The table below lists the density, effective hole mass and formation energy of 15 crystals that contain antimony, all calculated with r2SCAN in the unnamed plane-wave code.

| crystal | structure | density (g/cm³) | hole mass (mₑ) | formation energy (eV/atom) |
|---|---|---|---|---|
| MgSiSbAs | I2_12_12_1 | 3.9 | 0.216 | -0.24 |
| Li9BiSb2 | Immm | 4.0 | 0.276 | -0.70 |
| Al2SbAs | R3m | 4.0 | 0.256 | -0.41 |
| Al3GaSb3P | Pm | 4.2 | 0.232 | -0.31 |
| Al3InSbAs3 | Cm | 4.4 | 0.214 | -0.47 |
| AlGa3SbAsP2 | Pm | 4.5 | 0.228 | -0.41 |
| Zn3Ga3SbAs2S3 | Cm | 4.8 | 0.182 | -0.62 |
| AlGa2Sb2As | Imm2 | 5.0 | 0.135 | -0.32 |
| Sr2Ca2BiSbO | I4mm | 5.1 | 0.274 | -1.84 |
| Li2YSbTe3Se | Pm | 5.1 | 0.324 | -1.11 |
| GaCdSbSe | R3m | 5.5 | 0.100 | -0.48 |
| Cu2BiSbS4 | Pmn2_1 | 5.7 | 5.110 | -0.36 |
| AlSbO3 | cubic perovskite | 6.3 | 0.309 | -1.98 |
| Y2BiSb3Br2O8 | I4mm | 6.5 | 0.963 | -2.19 |
| ScPb2SbO6 | P4/mmm | 8.4 | 0.645 | -2.01 |

Of all the crystals in the table, ScPb2SbO6 shows the highest density (8.4 g/cm³) and MgSiSbAs the lowest (3.9 g/cm³). The density and the formation energy tend to move in opposite directions: where the density is higher, the formation energy is mostly lower. Cu2BiSbS4 and Li9BiSb2 go against this: Cu2BiSbS4 has the higher density of the two (5.7 g/cm³ against 4.0 g/cm³), yet its formation energy is higher (-0.36 eV/atom against -0.70 eV/atom). AlGa2Sb2As and Sr2Ca2BiSbO nearly match in density, at 5.0 g/cm³ and 5.1 g/cm³, but not in formation energy, where they give -0.32 eV/atom and -1.84 eV/atom. Taken separately, the 4 crystals that contain oxygen average 6.6 g/cm³ in density, and the rest average 4.6 g/cm³.